The values in the table were not taken from experiment but calculated with LDA in the unnamed plane-wave code: they gave the density and volume per atom of 17 crystals that contain tellurium. Only the mean atomic mass was independent of the calculations, being fixed by the formula of each crystal.

```
crystal         structure  mean atomic mass (u)  density (g/cm³)  volume per atom (Å³)
InBiTeO2             I4mm                  96.7             8.81                 18.23
MgCdHgTe3            Imm2                 120.0             6.07                 32.82
Re3WTe4S4             R3m                 115.1             9.25                 20.67
Bi2Te2Se             R-3m                 150.4             8.12                 30.76
GaAuTeSe       I2_12_12_1                 118.3             7.56                 25.99
NbSbTe4              Cmmm                 120.8             6.32                 31.75
Mo4TeSe4S3           P3m1                  77.0             6.75                 18.94
Cd3TeS2            I4/mmm                  88.2             6.78                 21.59
P4Te3                R-3m                  72.4             5.67                 21.20
NbSbTe4             P-6m2                 120.8             7.38                 27.20
Zn2Cd2TeSe3           R3m                  90.0             5.82                 25.68
Ge2Pb2Te3Se2S          Cm                 113.2             7.28                 25.84
CdTe            rock salt                 120.0             7.64                 26.08
Zn2CdHg2Te5            Cm                 128.2             6.98                 30.50
ZnHg2Te3             Imm2                 141.6             7.58                 31.01
Mg3Hg5Te6Se2          R3m                 125.0             6.61                 31.38
Nb4Te3               R-3m                 107.8             8.89                 20.12
```

As a rule, though not without exceptions, the crystals with the larger volume per atom were also those with the higher mean atomic mass. One exception was MgCdHgTe3. Its volume per atom of 32.82 Å³ was larger than the 30.50 Å³ of Zn2CdHg2Te5, but its mean atomic mass of 120.0 u was lower than the 128.2 u of Zn2CdHg2Te5. Taking only the 4 crystals that contain mercury, we obtained a mean volume per atom of 31.43 Å³, compared with 24.16 Å³ for all others.

With LDA, calculated volumes are usually a little too small, so the densities came out slightly high.